I ran rigid-ion Morse calculations in LAMMPS for 19 crystals that contain titanium, and the table gives their Young's modulus, elastic constant C12 and Debye temperature. The mean atomic mass in the table is not a result of the calculations. It follows from the formula of each crystal.

| crystal | structure | Young's modulus (GPa) | C12 (GPa) | mean atomic mass (u) | elastic Debye temperature (K) |
|---|---|---|---|---|---|
| Sr3TiO5 | I4/mcm | 89.49 | 33.51 | 43.4 | 367.8 |
| Sr3TiSnO7 | I4mm | 172.88 | 76.02 | 45.1 | 488.2 |
| BaCaTiO4 | I4mm | 116.94 | 77.42 | 41.3 | 415.9 |
| Sc2Ti2O7 | Fd-3m | 208.60 | 83.53 | 27.1 | 661.7 |
| Ba3Zr2TiO9 | P4/mmm | 256.95 | 91.37 | 52.4 | 558.0 |
| Nd2TiZnO6 | P4/mmm | 213.68 | 92.19 | 49.8 | 509.1 |
| TiGeO4 | F-43m | 78.68 | 93.24 | 30.7 | 421.1 |
| Sr2CaTi2O7 | I4mm | 180.41 | 95.31 | 35.3 | 555.0 |
| Ba2SrZrTi2O9 | P-3m1 | 228.28 | 108.39 | 46.2 | 550.8 |
| Sr2TiSnO6 | Fm-3m | 234.26 | 110.40 | 43.8 | 572.0 |
| Ti2MnZnO6 | R3 | 183.04 | 121.69 | 31.2 | 576.2 |
| Ba2ZrTiO6 | Fm-3m | 228.14 | 122.80 | 51.0 | 527.1 |
| SrTiO3 | P4/mbm | 242.83 | 125.92 | 36.7 | 630.2 |
| BaCaTi2O6 | Fm-3m | 240.68 | 126.85 | 36.9 | 626.0 |
| BaTiO3 | cubic perovskite | 223.17 | 130.51 | 46.6 | 539.7 |
| Ti2ZnNiO6 | R3 | 203.86 | 132.50 | 31.6 | 600.4 |
| TiNi4SiO8 | F-43m | 227.39 | 134.66 | 31.3 | 635.2 |
| TiSiO4 | P-42_1m | 350.64 | 145.03 | 23.3 | 907.5 |
| TiO2 | I4_1/amd | 210.73 | 148.89 | 26.6 | 673.2 |

Of the crystals in the table, TiO2 has the highest elastic constant C12, at 148.89 GPa, and Sr3TiO5 has the lowest elastic constant C12, at 33.51 GPa. Where the Debye temperature is higher, the elastic constant C12 is mostly higher too. Sc2Ti2O7 does not follow this: its Debye temperature is higher than that of BaTiO3 (661.7 K against 539.7 K), yet its elastic constant C12 is lower (83.53 GPa against 130.51 GPa). For Sc2Ti2O7 the elastic constant C12 is 83.53 GPa and for TiO2 it is 148.89 GPa, a clear difference, even though their Debye temperature values, 661.7 K and 673.2 K, are nearly the same. The calculations here do not establish that each crystal can be made. A few of them exist only on paper.